### Net spin moment per atom, volume per atom and degree of spin polarisation near the Fermi level of crystals of space group Fm-3m

The table lists net spin moment per atom, volume per atom and degree of spin polarisation near the Fermi level for 8 crystals of space group Fm-3m. All values were calculated with PBEsol in VASP.

```json
[
  {"crystal": "Cs2MoBr6", "net moment per atom (μB)": 0.222, "volume per atom (Å³)": 33.1, "degree of spin polarisation (%)": 100},
  {"crystal": "K3CoF6", "net moment per atom (μB)": 0.400, "volume per atom (Å³)": 16.6, "degree of spin polarisation (%)": 100},
  {"crystal": "Sr2HgOsO6", "net moment per atom (μB)": 0.200, "volume per atom (Å³)": 14.3, "degree of spin polarisation (%)": 98},
  {"crystal": "Sr2CdOsO6", "net moment per atom (μB)": 0.200, "volume per atom (Å³)": 13.8, "degree of spin polarisation (%)": 94},
  {"crystal": "Sr2CuWO6", "net moment per atom (μB)": 0.100, "volume per atom (Å³)": 12.3, "degree of spin polarisation (%)": 91},
  {"crystal": "Sr2ZnOsO6", "net moment per atom (μB)": 0.199, "volume per atom (Å³)": 12.4, "degree of spin polarisation (%)": 79},
  {"crystal": "RuPb2BiO6", "net moment per atom (μB)": 0.291, "volume per atom (Å³)": 14.6, "degree of spin polarisation (%)": 35},
  {"crystal": "SrCaRu2O6", "net moment per atom (μB)": 0.332, "volume per atom (Å³)": 11.8, "degree of spin polarisation (%)": 9}
]
```

Consider Sr2ZnOsO6 79 %, Sr2CdOsO6 94 %, Sr2HgOsO6 98 %. Only one element differs, moving down a group, and the degree of spin polarisation near the Fermi level rises throughout. The degree of spin polarisation near the Fermi level and the volume per atom tend to increase together in this table. Sr2CdOsO6 and RuPb2BiO6 go against this tendency. Sr2CdOsO6 has the higher degree of spin polarisation near the Fermi level of the two (94 % against 35 %). Yet its volume per atom is smaller: 13.8 Å³ against 14.6 Å³.